Listed below are the density and volume per atom of 13 crystals of space group P4mm. The numbers come from calculations with PBE as the method and the unnamed code as the code. No calculation enters the mean atomic mass, which follows from the composition given by each formula. It is usual for PBE to give slightly larger volumes than measurement, so the calculated densities are slightly low.

\begin{tabular}{lrrr}
\hline
crystal & density (g/cm³) & volume per atom (Å³) & mean atomic mass (u) \\
\hline
Be4Ga2C & 3.3 & 13.5 & 27 \\
BeCd2Se3 & 5.8 & 22.4 & 78 \\
Be2Cd2S & 4.1 & 22.3 & 55 \\
LaOs3 & 16.5 & 17.8 & 177 \\
MgO & 3.5 & 9.6 & 20 \\
Hg3SI & 6.4 & 39.5 & 152 \\
OsWP3 & 9.3 & 16.6 & 93 \\
Si5Ge2 & 3.9 & 17.6 & 41 \\
BiTe3 & 4.5 & 55.1 & 148 \\
ZrHf2Ge3 & 8.1 & 22.8 & 111 \\
ScAl2P3 & 2.8 & 18.8 & 32 \\
ZrSi3N3 & 2.9 & 18.0 & 31 \\
YbBi & 10.1 & 31.5 & 191 \\
\hline
\end{tabular}

The density spans from 2.8 g/cm³ for ScAl2P3 to 16.5 g/cm³ for LaOs3. As a rule, where the mean atomic mass is higher, the density is higher too. Compare ScAl2P3 with MgO: although ScAl2P3 has the higher mean atomic mass, 32 u as opposed to 20 u, its density (2.8 g/cm³) is lower than that of MgO (3.5 g/cm³). The lower density of ScAl2P3 comes from the space its atoms occupy. Its volume per atom is 18.8 Å³, while that of MgO is 9.6 Å³, and this more than makes up for the heavier atoms of ScAl2P3.